# Crystals of three elements: calculated volume per atom, density and formation energy

We compute the volume per atom, density and formation energy of 8 crystals of three elements with rev-vdW-DF2, using Quantum ESPRESSO, and collect the results in the table below. We obtain the mean atomic mass from the chemical formula, not from the calculations.

| crystal | volume per atom (Å³) | mean atomic mass (u) | density (g/cm³) | formation energy (eV/atom) |
|---|---|---|---|---|
| AlBP2 (C2/m) | 14.66 | 25 | 2.8 | −0.058 |
| BAsN2 (R3m) | 12.27 | 28 | 3.8 | −0.109 |
| GaCCl (P-3m1) | 15.48 | 39 | 4.2 | −0.180 |
| PdSeS (Pca2_1) | 20.39 | 72 | 5.9 | −0.303 |
| CdSnS2 (P4mm) | 24.24 | 74 | 5.1 | −0.373 |
| CdPbS2 (Cm) | 23.93 | 96 | 6.7 | −0.498 |
| PtSn3Se8 (C2/m) | 25.19 | 99 | 6.5 | −0.369 |
| Bi4SeS (P3m1) | 30.08 | 158 | 8.7 | −0.185 |

A larger volume per atom mostly goes with a higher mean atomic mass in this set. AlBP2 and BAsN2 illustrate a departure: the volume per atom is 14.66 Å³ for AlBP2 and 12.27 Å³ for BAsN2, but the mean atomic mass of AlBP2 (25 u) is lower than that of BAsN2 (28 u).

We split the table into the 4 crystals that contain sulfur and the others. Their mean volume per atom is 24.66 Å³ and 16.90 Å³, respectively. The volume per atom ranges from 12.27 Å³ for BAsN2 to 30.08 Å³ for Bi4SeS.